## Poisson's ratio, shear modulus, elastic constant C11 and volume per atom of crystals that contain molybdenum

For 17 crystals that contain molybdenum, we calculated the Poisson's ratio, shear modulus, elastic constant C11 and volume per atom with PET-MAD-S 1.6, using UPET, and collect the results here.

```
crystal            structure  Poisson's ratio  shear modulus (GPa)  C11 (GPa)  volume per atom (Å³)
TaMoC2                 P-6m2             0.24               161.94      490.5                 10.98
HfTa2MoC4                R3m             0.26               148.55      448.6                 11.18
Zr3WMo2N6               P3m1             0.27               144.47      389.0                 11.23
VMoC2                 P4/mmm             0.28               141.01      440.7                  9.74
Nb2Mo3N5               P-6m2             0.27               136.79      438.5                 10.42
Zr2Mo3N5               P-6m2             0.28               131.06      444.6                 10.97
Zr3Mo3C2N4             P-3m1             0.28               129.17      381.0                 11.69
La2TiMoN4              P-6m2             0.26               107.31      309.4                 12.88
NbMo2                 I4/mmm             0.30                77.82      304.5                 16.47
SrMoO3      cubic perovskite             0.31                77.20      311.3                 12.52
HfMoC                   P3m1             0.35                69.74      380.6                 13.91
CaMoO3      cubic perovskite             0.36                59.97      344.7                 12.11
PtRhMo6               P4/mmm             0.38                58.57      262.1                 15.26
CaMoGeO6                P312             0.31                49.73      260.0                 12.29
BaMoGeO6                P312             0.34                37.33      216.7                 14.48
InMo3                  Fm-3m             0.42                35.38      217.6                 16.72
NaMoSe3     cubic perovskite             0.47                 4.76       69.3                 24.81
```

On the whole, entries whose elastic constant C11 is higher also show a higher shear modulus. Compare Zr2Mo3N5 and Zr3WMo2N6: Zr2Mo3N5 has the higher elastic constant C11, 444.6 GPa against 389.0 GPa, yet its shear modulus of 131.06 GPa is lower than the 144.47 GPa found for Zr3WMo2N6.